I used Quantum ESPRESSO with PBE to calculate the ionisation energy, band gap, electron affinity and surface energy of the 7 films with (001) faces that contain oxygen in this table.

```
crystal      crystal structure    film  ionisation energy (eV)  band gap (eV)  electron affinity (eV)  surface energy (J/m²)
HfO2(001)               P2_1/c  13.1 Å                    7.05            3.8                     3.2                   1.43
GeO2(001)             P4_32_12   5.5 Å                    8.10            2.0                     6.1                   1.39
HfSnO4(001)             P2_1/c  10.8 Å                    6.68            2.2                     4.5                   1.29
ScGaO3(001)               C2/m   5.9 Å                    6.59            2.7                     3.9                   1.13
ZrGeO4(001)             I4_1/a  10.7 Å                    7.50            3.7                     3.8                   0.84
SiO2(001)               rutile   5.4 Å                    7.87            4.2                     3.7                   0.75
TiO2(001)                 Pnma  18.1 Å                    6.59            2.5                     4.1                   0.74
```

I get the largest electron affinity for GeO2(001), at 6.1 eV, and the smallest electron affinity for HfO2(001), at 3.2 eV. On the whole, the electron affinity is smaller where the band gap is larger. An exception is SiO2(001): its band gap is larger than that of HfO2(001) (4.2 eV against 3.8 eV), yet its electron affinity is larger (3.7 eV against 3.2 eV).